Calculated transverse speed of sound, bulk modulus, longitudinal speed of sound and volume per atom of crystals of space group I4_1/amd

The following table gives the calculated transverse speed of sound, bulk modulus, longitudinal speed of sound and volume per atom of 11 crystals of space group I4_1/amd. The calculations were carried out with PBEsol in the unnamed code.

| crystal | transverse speed of sound (km/s) | bulk modulus (GPa) | longitudinal speed of sound (km/s) | volume per atom (Å³) |
|---|---|---|---|---|
| Au2Pb | 1.23 | 106.41 | 3.0 | 20.971 |
| ZnAu2O4 | 1.73 | 79.38 | 3.6 | 14.124 |
| IrO2 | 2.78 | 206.54 | 5.5 | 12.004 |
| ZrO2 | 2.80 | 183.40 | 7.0 | 14.192 |
| PaYO4 | 3.25 | 209.49 | 6.2 | 12.611 |
| HfGeO4 | 3.45 | 212.66 | 6.6 | 11.597 |
| TaAlO4 | 3.72 | 257.09 | 7.4 | 10.572 |
| NbO2 | 4.17 | 200.39 | 7.5 | 11.641 |
| TaB2 | 4.18 | 321.34 | 7.0 | 9.018 |
| MoB2 | 4.82 | 329.70 | 8.6 | 8.575 |
| TiNbC2 | 5.82 | 296.69 | 9.5 | 10.479 |

The largest volume per atom in the table is found for Au2Pb (20.971 Å³), and the smallest volume per atom for MoB2 (8.575 Å³). As a rule, though not without exceptions, the crystals with the higher bulk moduli are those with the smaller volumes per atom. The tendency does not hold for PaYO4 and NbO2. Here PaYO4 has the higher bulk modulus (209.49 GPa, against 200.39 GPa for NbO2), but its volume per atom, 12.611 Å³, is larger than the 11.641 Å³ found for NbO2.